## Crystals that contain dysprosium compared by formation energy, degree of spin polarisation near the Fermi level and maximum atomic spin moment

Collected here are 12 crystals that contain dysprosium together with their formation energy, degree of spin polarisation near the Fermi level and maximum atomic spin moment, as calculated in VASP 6.6.1 with PBEsol. Only the mean atomic mass is not a calculated result. It is obtained from the formula.

```
crystal                formation energy (eV/atom)  mean atomic mass (u)  degree of spin polarisation (%)  max. spin moment of an atom (μB)
DyPtBi (half-Heusler)                       -0.97                188.85                               93                               4.7
DyFePt4 (P-6m2)                             -0.53                166.44                               56                               4.6
DyAuGe (P6_3mc)                             -0.88                144.03                               91                               4.6
DyScTe2 (R-3m)                              -1.37                115.66                               67                               4.4
DyFePd4 (P-6m2)                             -0.34                107.34                               72                               4.6
Dy3AlN (Pm-3m)                              -0.91                105.70                               95                               4.7
DyTl2CuCl6 (Fm-3m)                          -1.36                 84.75                              100                               4.7
CeDyFe2Si2 (P4mm)                           -0.68                 78.41                               59                               4.7
Cs2DyCuCl6 (Fm-3m)                          -1.85                 70.46                              100                               4.7
DyMg2 (P6_3/mmc)                             0.02                 70.37                               70                               4.6
DyZnPO (R-3m)                               -1.87                 68.71                               96                               4.7
DyNbS4 (I-4m2)                              -1.16                 63.94                               95                               4.8
```

Crystals with a higher degree of spin polarisation near the Fermi level tend to have a lower formation energy. One exception is Dy3AlN, which has a higher degree of spin polarisation near the Fermi level than DyScTe2 (95 % against 67 %) but a higher formation energy (-0.91 eV/atom against -1.37 eV/atom). The highest formation energy belongs to DyMg2 (0.02 eV/atom) and the lowest to DyZnPO (-1.87 eV/atom).